Each of the 7 crystals that contain chromium in the table was calculated with LDA in CP2K 2026.2, and the rows give the resulting net spin moment per atom and density of states near the Fermi level. The structures used here had been relaxed beforehand with a different method, rev-vdW-DF2.

```
crystal   structure  net moment per atom (μB)  DOS within 0.2 eV of the Fermi level (states/eV per atom)
CrTe2         P-3m1                     0.811                                                       0.51
MnCrP2S6         C2                     0.703                                                       0.27
Cr2PIBr2       Pmm2                     1.000                                                       0.31
CrPb2N2      I4/mmm                     0.000                                                       0.85
CrNiO4         Amm2                     0.000                                                       0.83
CrBr2     CdI2 type                     1.333                                                       1.25
CrPI          P-6m2                     0.832                                                       0.66
```

In these data the net spin moment per atom does not follow the density of states near the Fermi level in any evident way.